The table below lists the work function, surface energy and mean nearest-neighbour distance of 9 films with (010) faces, all calculated with PBE in GPAW 26.7.0.

\begin{tabular}{lrrrrr}
\hline
crystal & crystal structure & film & work function (eV) & surface energy (J/m²) & mean nearest-neighbour distance (Å) \\
\hline
Ca2CdPd(010) & Amm2 & 8.3 Å & 2.81 & 0.608 & 2.8729 \\
Sr2ZnPdSi6(010) & Cm & 8.8 Å & 3.59 & 0.696 & 2.5994 \\
TaNbWC3(010) & Imm2 & 8.9 Å & 3.79 & 1.418 & 2.1390 \\
MgAl2(010) & Cmmm & 12.6 Å & 3.86 & 0.772 & 2.8940 \\
TaNbBi2(010) & Imm2 & 5.8 Å & 4.02 & 0.926 & 2.8747 \\
MnCoP(010) & Pnma & 3.4 Å & 4.50 & 2.058 & 2.2794 \\
FeNi(010) & P4/mmm & 3.6 Å & 4.58 & 2.237 & 2.4029 \\
Ni2SiGe(010) & Pmn2\_1 & 10.7 Å & 4.64 & 1.646 & 2.3316 \\
TiW5(010) & Cmmm & 20.2 Å & 4.86 & 3.167 & 2.7131 \\
\hline
\end{tabular}

There is a general tendency for the surface energy to be higher where the work function is larger, with some exceptions. One pair that goes against the trend is MgAl2(010) and TaNbWC3(010). The work function is 3.86 eV for MgAl2(010) and 3.79 eV for TaNbWC3(010), while the surface energy is 0.772 J/m² and 1.418 J/m², so the surface energy of MgAl2(010) is lower despite its larger work function. The surface energy spans from 0.608 J/m² for Ca2CdPd(010) up to 3.167 J/m² for TiW5(010).